Results for crystals that contain bismuth: density, formation energy and mean nearest-neighbour distance

Here we collect density, formation energy and mean nearest-neighbour distance of 10 crystals that contain bismuth, each value calculated with PBE+D3(BJ) using VASP.

| crystal | structure | density (g/cm³) | formation energy (eV/atom) | mean nearest-neighbour distance (Å) |
|---|---|---|---|---|
| TiBeBi2O6 | P4mm | 7.87 | -2.02 | 1.89 |
| AlBiO3 | Pmm2 | 7.69 | -1.90 | 2.00 |
| Bi4Sb4Te5Se6S | Pm | 7.01 | -0.29 | 2.93 |
| Bi2Sb4Te3Se6 | C2/m | 6.82 | -0.24 | 2.88 |
| BiSbAs2Cl2 | P-6m2 | 6.48 | 0.04 | 2.96 |
| ScIn2Bi2As | P-6m2 | 6.13 | -0.11 | 2.75 |
| LiMgBi | P4/nmm | 6.05 | -0.41 | 2.85 |
| NaBiS2 | P4/mmm | 5.50 | -0.80 | 2.75 |
| Zn3Bi2S2Cl8 | C2/m | 4.48 | -0.97 | 2.55 |
| Mg10GaBi | C2 | 3.32 | -0.05 | 3.05 |

We see a general tendency for a larger mean nearest-neighbour distance to go with a higher formation energy. Not every pair follows the pattern. For Bi4Sb4Te5Se6S and ScIn2Bi2As, the mean nearest-neighbour distances are 2.93 Å and 2.75 Å, so Bi4Sb4Te5Se6S has the larger mean nearest-neighbour distance, yet the formation energies are -0.29 eV/atom and -0.11 eV/atom, and the formation energy of Bi4Sb4Te5Se6S is the lower one. Mg10GaBi has the largest mean nearest-neighbour distance in the table, at 3.05 Å, and TiBeBi2O6 the smallest, at 1.89 Å.